We calculated the band gaps for 9 crystals of space group Pm with PBE0@PBE in GPAW, and the results are listed below. The crystal structures themselves come from an earlier relaxation with rev-vdW-DF2, a separate method. You do not need a calculation for the mean atomic mass: it comes straight from the formula.

```
crystal     band gap (eV)  mean atomic mass (u)
Ge4Se3S              1.94                  69.9
Pb4TeSeS2            1.22                 137.4
WMo3Te5S3            1.82                 100.5
WTeS                 1.65                 114.5
WMoO6                3.64                  47.0
Mo4Te7S              1.68                 109.1
Ge8Te2Se5S           1.26                  78.9
WMoSeS3              2.11                  75.8
W4Te7Se              1.76                 142.3
```

There is a tendency here: a higher mean atomic mass usually goes along with a smaller band gap. The trend is not followed by W4Te7Se and Ge8Te2Se5S. The mean atomic mass of W4Te7Se is higher (142.3 u, against 78.9 u for Ge8Te2Se5S), while the band gap of W4Te7Se, at 1.76 eV, is larger than the 1.26 eV of Ge8Te2Se5S. The largest band gap belongs to WMoO6 (3.64 eV), and the smallest to Pb4TeSeS2 (1.22 eV).

One caution: these calculations can't show whether every crystal here can be made. Some are only known on paper.